For 12 crystals that contain phosphorus, the density, mean nearest-neighbour distance and formation energy were calculated with PBE+D3(BJ). The calculations were run in the unnamed plane-wave code, and the results are collected in the table.

| crystal | density (g/cm³) | mean nearest-neighbour distance (Å) | formation energy (eV/atom) |
|---|---|---|---|
| TiPS3 (R-3) | 3.21 | 2.15 | −0.830 |
| MoPI (P6_3mc) | 7.06 | 2.55 | −0.147 |
| Zr2Hg2P3Cl3 (C2/m) | 5.76 | 2.57 | −0.647 |
| BP (P-6m2) | 2.25 | 1.85 | 0.013 |
| Ga3Sb2P (Imm2) | 5.23 | 2.46 | −0.176 |
| CaPTe3 (R-3) | 4.77 | 2.56 | −0.554 |
| AlB3As2P2 (Pmm2) | 3.14 | 1.96 | 0.418 |
| Cu2WP2Cl2 (Fmm2) | 4.95 | 2.27 | −0.049 |
| SrPbPI (Pmm2) | 4.35 | 2.88 | −0.687 |
| Al4B4P5N3 (Imm2) | 2.58 | 1.78 | −0.278 |
| NbPCl (P-6m2) | 4.90 | 2.53 | −0.534 |
| Zn6P3BrCl2 (P31m) | 3.89 | 2.35 | −0.425 |

The mean nearest-neighbour distance of SrPbPI, 2.88 Å, is the largest value in the table. At the other end, 1.78 Å is obtained for Al4B4P5N3. In general, the density is higher where the mean nearest-neighbour distance is larger. This does not hold for every pair. SrPbPI has a larger mean nearest-neighbour distance than Ga3Sb2P (2.88 Å against 2.46 Å), but a lower density (4.35 g/cm³ against 5.23 g/cm³).